Calculations with PET-MAD-S 1.6 in UPET 0.3.1 give the density and mean nearest-neighbour distance of the 13 crystals that contain oxygen shown in the table. Note on the columns: the mean atomic mass is obtained from the formula, not from the calculations.

```
crystal,density (g/cm³),mean atomic mass (u),mean nearest-neighbour distance (Å)
CrMoO6 (P4mm),3.69,30.5,1.71
Na2SiO3 (Cmc2_1),2.66,20.3,1.84
Li6MoO6 (R-3),3.08,18.0,1.91
NbNO (I4_1md),5.21,41.0,1.94
Zn2GeSnO6 (R3),6.54,41.8,1.94
TaRhO4 (I4_1md),8.60,58.0,1.97
MgTa2O6 (P4_2/mnm),7.83,53.6,1.99
Zr3SnO8 (I-42m),6.31,43.4,2.04
SrCaZrTiO6 (F-43m),4.70,36.3,2.13
Ba3Nb2SnO9 (P-3m1),6.19,57.4,2.19
SrSnO2 (R3m),5.33,59.6,2.20
K2ZrZnO4 (F-43m),2.85,37.3,2.35
Cs6Br4O (R-3c),3.96,103.0,3.17
```

In general, the higher the mean atomic mass, the larger the mean nearest-neighbour distance, although the trend is not strict. The trend does not hold for every pair. TaRhO4 has the higher mean atomic mass (58.0 u against 37.3 u), yet its mean nearest-neighbour distance is smaller than that of K2ZrZnO4 (1.97 Å against 2.35 Å). Another counterexample follows from the values for Zn2GeSnO6 and SrCaZrTiO6. The mean atomic mass is 41.8 u for Zn2GeSnO6 and 36.3 u for SrCaZrTiO6, and the mean nearest-neighbour distance is 1.94 Å for Zn2GeSnO6 and 2.13 Å for SrCaZrTiO6, so Zn2GeSnO6 has the higher mean atomic mass but its mean nearest-neighbour distance is smaller.